**Calculated band gap and volume per atom for crystals that contain carbon**

The band gap and volume per atom given here for 19 crystals that contain carbon are results of LDA calculations carried out with the unnamed plane-wave code.

```
crystal            band gap (eV)  volume per atom (Å³)
ZrC (rock salt)              0.0                 12.50
PbC2 (I4/mmm)                1.6                 17.63
CO2 (Cmce)                   6.5                 12.37
TaC (rock salt)              0.0                 10.74
WC (WC type)                 0.0                 10.13
Sc2BC2 (I4/mmm)              0.0                 11.22
C3N4 (R3m)                   1.0                  8.55
Ti2C (Fd-3m)                 0.0                 12.70
Mo2C (P-3m1)                 0.0                 12.07
SrC2 (I4/mmm)                1.3                 17.75
CO2 (Ima2)                   7.0                  8.93
KHCO2 (Cmcm)                 3.9                 12.39
Ti3C2 (P6_3/mmc)             0.0                 11.69
RbCdCO3F (P-6m2)             1.8                 13.75
Re2C (P6_3/mmc)              0.0                 11.23
Ti8C5 (R-3m)                 0.0                 11.79
SiC (zinc blende)            1.3                 10.14
SiC (Pm)                     0.0                 10.62
CO2 (P4_32_12)               6.6                  7.26
```

No systematic connection between the volume per atom and the band gap can be made out from the values listed. A similar volume per atom does not imply a similar band gap: ZrC and KHCO2 have 12.50 Å³ and 12.39 Å³ but 0.0 eV and 3.9 eV. The largest volume per atom in the table is found for SrC2 (17.75 Å³), the smallest for CO2 (P4_32_12) (7.26 Å³).